## Change in volume per atom and distance to the site's neighbours for a set of point defects in crystals that contain arsenic

For 9 point defects in crystals that contain arsenic I computed change in volume per atom and distance to the site's neighbours at the LDA level in SIESTA. The table gives the values.

| crystal | crystal structure | defect | change in volume (%) | mean distance to neighbours (Å) |
|---|---|---|---|---|
| In5SbAs4 | Cm | 10% Pb | 2.311 | 2.7796 |
| AlIn2SbAs2 | P3m1 | Mg-doped, cell of 24 atoms | 0.821 | 2.6976 |
| Al3InAs4 | P-43m | Sn-doped, cell of 32 atoms | 1.663 | 2.6189 |
| SrAgAs | P6_3/mmc | 25% Cd | 1.770 | 2.6089 |
| Al2GaInSb2As2 | Pm | 12.5% S, +1.2% biaxial strain in the (001) plane | -0.979 | 2.5706 |
| AlNi2As | Pmn2_1 | 12.5% Zn, −0.8% biaxial strain in the (001) plane | -0.296 | 2.5309 |
| AlGa2In3As6 | P-4m2 | Si-doped, cell of 24 atoms | -0.312 | 2.4812 |
| CdAs2 | I4_122 | Cu-doped, cell of 24 atoms | -3.180 | 2.4384 |
| Ga4As3P | P-43m | Si-doped, cell of 32 atoms | 0.415 | 2.3703 |

Crystals with a larger change in volume per atom mostly have a larger distance to the site's neighbours as well. An exception is Si-doped Ga4As3P: its change in volume per atom (0.415 %) is larger than that of Al2GaInSb2As2 with 12.5% S (-0.979 %), yet its distance to the site's neighbours (2.3703 Å) is smaller than that of Al2GaInSb2As2 with 12.5% S (2.5706 Å).

The largest value of distance to the site's neighbours in this set, 2.7796 Å, is that of In5SbAs4 with 10% Pb. The smallest, 2.3703 Å, is that of Si-doped Ga4As3P. Averaged over the 3 crystals that contain antimony, the distance to the site's neighbours is 2.6826 Å, against 2.5081 Å for the remaining ones.